Calculated maximum atomic spin moment and gap between filled and empty levels for a set of point defects in crystals that contain oxygen

The following table presents the maximum atomic spin moment and gap between filled and empty levels of 7 point defects in crystals that contain oxygen, as calculated with r2SCAN+D3(BJ) using the unnamed code. The calculations rest on crystal structures obtained beforehand by relaxation with r2SCAN.

```
crystal    crystal structure                            defect  max. spin moment of an atom (μB)  gap between filled and empty levels (eV)
Y2O3                    R-3c  H interstitial, cell of 31 atoms                              0.41                                      2.04
ZrHfSi2O8                 Cm                           12.5% V                              0.71                                      1.24
LuVO4               I4_1/amd       V vacancy, cell of 35 atoms                              1.09                                      0.00
CaSeO4                I4_1/a         F-doped, cell of 24 atoms                              0.17                                      1.03
Si3GeO8                   C2        Ga-doped, cell of 48 atoms                              0.16                                      0.00
WSnO5                     Cm        In-doped, cell of 42 atoms                              0.83                                      0.50
YScSi2O7                  C2      Si vacancy, cell of 32 atoms                              1.02                                      0.70
```

The values given here reveal no systematic dependence of the gap between filled and empty levels on the maximum atomic spin moment.